The table below lists the maximum gap near the Fermi level, change in volume per atom and distance to the site's neighbours of 12 point defects in crystals that contain phosphorus, all calculated with PBEsol in VASP.

| crystal | crystal structure | defect | max. gap near the Fermi level (eV) | change in volume (%) | mean distance to neighbours (Å) |
|---|---|---|---|---|---|
| Ga2AsP | R3m | C-doped, cell of 28 atoms | 1.159 | -4.46 | 2.008 |
| CdGeP2 | I-42d | B-doped, cell of 32 atoms | 0.999 | -3.44 | 2.009 |
| GaIn2P3 | P3m1 | Zn-doped, cell of 24 atoms | 0.644 | -2.50 | 2.356 |
| AlGa3P4 | P-42m | 8.33% Si, +2.4% biaxial strain in the (001) plane | 0.995 | -1.44 | 2.295 |
| GaInP2 | R3m | 14.3% Mg | 0.729 | -0.71 | 2.474 |
| BP | wurtzite | Si-doped, cell of 36 atoms | 0.644 | 0.33 | 2.013 |
| Ga6AsP5 | P3m1 | 6.67% Si | 1.009 | 0.39 | 2.370 |
| AlInAsP | R3m | Sn-doped, cell of 28 atoms | 0.954 | 0.48 | 2.588 |
| B3AsP2 | Imm2 | Sn-doped, cell of 30 atoms | 0.784 | 1.68 | 2.204 |
| AlGa4AsP4 | R3m | Pb-doped, cell of 30 atoms | 0.655 | 2.95 | 2.661 |
| Li4Zn4As3P | P-43m | In-doped, cell of 24 atoms | 0.552 | 4.57 | 2.661 |
| Ga2In3P5 | I-4m2 | 20% Te | 0.367 | 9.98 | 2.805 |

There is a tendency, rather than a strict rule, for a larger change in volume per atom to accompany a larger distance to the site's neighbours. Compare Sn-doped B3AsP2 with GaInP2 with 14.3% Mg. The change in volume per atom is 1.68 % for Sn-doped B3AsP2 and -0.71 % for GaInP2 with 14.3% Mg, so Sn-doped B3AsP2 has the larger change in volume per atom, but its distance to the site's neighbours is smaller: 2.204 Å against 2.474 Å. Of the crystals listed, Ga2In3P5 with 20% Te has the largest change in volume per atom (9.98 %) and C-doped Ga2AsP the smallest (-4.46 %).